Computed mean nearest-neighbour distance and density for crystals of space group I-42d

Here are 11 crystals of space group I-42d, each with its mean nearest-neighbour distance and density as calculated with CHGNet 0.3.0 in the chgnet package.

| crystal | mean nearest-neighbour distance (Å) | density (g/cm³) |
|---|---|---|
| SiO2 | 1.6242 | 2.10 |
| AlCuS2 | 2.2957 | 3.43 |
| MgSiAs2 | 2.4440 | 3.53 |
| LiAlTe2 | 2.6727 | 4.01 |
| AlCuSe2 | 2.4347 | 4.64 |
| CuInS2 | 2.3711 | 4.64 |
| InAgS2 | 2.5307 | 4.72 |
| CdSiAs2 | 2.4630 | 4.86 |
| ZnGeAs2 | 2.4880 | 5.03 |
| AlCuTe2 | 2.6105 | 5.13 |
| AgInTe2 | 2.8355 | 5.63 |

Of all entries, AgInTe2 has the highest density (5.63 g/cm³) and SiO2 the lowest density (2.10 g/cm³). There is a clear tendency here. Where the density is higher, the mean nearest-neighbour distance is usually larger too. Compare CdSiAs2 and LiAlTe2. The density is 4.86 g/cm³ for CdSiAs2 and 4.01 g/cm³ for LiAlTe2, so CdSiAs2 has the higher density. Still, its mean nearest-neighbour distance of 2.4630 Å is smaller than the 2.6727 Å of LiAlTe2. The mean density is 3.50 g/cm³ among the 3 crystals that contain silicon and 4.65 g/cm³ among the others. Swapping one element for the next one down its group raises the density each time: AlCuS2 3.43 g/cm³, AlCuSe2 4.64 g/cm³, AlCuTe2 5.13 g/cm³.